# C-axis Drude plasma energy, c-axis product of resistivity and mean free path and elastic constant C11 across crystals of space group P4/mmm

The table lists c-axis Drude plasma energy, c-axis product of resistivity and mean free path and elastic constant C11 for 6 crystals of space group P4/mmm. All values were calculated with PBEsol in the unnamed code.

```
crystal   c-axis Drude plasma energy (eV)  c-axis product of resistivity and mean free path (×10⁻¹⁶ Ω m²)  C11 (GPa)
TaRh                                 7.62                                                            6.04        428
TaIr                                 7.62                                                            6.59        490
TaPt                                 6.25                                                            9.25        504
Al3Ni2Rh                             5.74                                                            9.94        268
Al3Cu2Rh                             4.80                                                           13.39        157
Al3RhIr2                             4.20                                                           25.63        372
```

Crystals with a higher c-axis Drude plasma energy tend to have a smaller c-axis product of resistivity and mean free path.